### Crystals of two elements: computed band gaps

Using VASP 6.6.1 at the HSE03 level, we obtain the band gaps of 10 crystals of two elements, listed in the table. We take the crystal structures as relaxed with PBEsol and do not relax them again. The mean atomic mass does not come from the calculations. It follows from the formula.

```
crystal    structure  mean atomic mass (u)  band gap (eV)
OsP2            Pnnm                 84.06          1.382
CdSe     zinc blende                 95.69          1.380
TiC      zinc blende                 29.94          0.915
HgSe        wurtzite                139.78          0.000
CoF2          rutile                 32.31          4.502
Ge3N4         P6_3/m                 39.13          3.251
AgSb2         P2_1/c                117.13          0.672
ZnO         wurtzite                 40.69          2.251
NbP           I4_1md                 61.94          0.000
SiO2          P3_221                 20.03          7.438
```

The table shows a tendency for the band gap to decrease as the mean atomic mass increases. A case that does not fit is the comparison of ZnO (mean atomic mass 40.69 u, band gap 2.251 eV) with TiC (mean atomic mass 29.94 u, band gap 0.915 eV), where the higher mean atomic mass is accompanied by a larger band gap.